This page collects calculated values of mean nearest-neighbour distance, maximum atomic spin moment, degree of spin polarisation near the Fermi level and density for 9 crystals that contain indium. All calculations were carried out in SIESTA with PBE.

\begin{tabular}{lrrrr}
\hline
crystal & mean nearest-neighbour distance (Å) & max. spin moment of an atom (μB) & degree of spin polarisation (\%) & density (g/cm³) \\
\hline
InCoAu2Sn2 (Immm) & 2.79 & 1.270 & 50.02 & 10.9 \\
In3Co2Ni (P-3m1) & 2.72 & 0.854 & 11.46 & 9.2 \\
InCo2Ni (I4/mmm) & 2.63 & 1.463 & 75.03 & 9.1 \\
InCo2Ge (Heusler) & 2.63 & 0.730 & 13.41 & 9.1 \\
InCo (R-3m) & 2.69 & 0.968 & 61.61 & 8.9 \\
Co3InN (Pm-3m) & 2.09 & 0.959 & 44.41 & 8.9 \\
In2Co3 (R-3m) & 2.54 & 1.343 & 62.52 & 8.7 \\
In2Fe3 (R-3m) & 2.59 & 2.347 & 57.07 & 8.1 \\
MnInO3 (R3m) & 2.01 & 3.697 & 67.24 & 5.9 \\
\hline
\end{tabular}

Of all entries, InCo2Ni shows the highest degree of spin polarisation near the Fermi level (75.03 %). At the other end stands In3Co2Ni, with 11.46 %. Taken as a whole, the entries with a larger maximum atomic spin moment also show a higher degree of spin polarisation near the Fermi level in most cases. One departure concerns In2Fe3 and In2Co3. The maximum atomic spin moment is 2.347 μB for In2Fe3 and 1.343 μB for In2Co3, while the degree of spin polarisation near the Fermi level is 57.07 % and 62.52 % respectively, so the degree of spin polarisation near the Fermi level of In2Fe3 is lower despite the larger maximum atomic spin moment.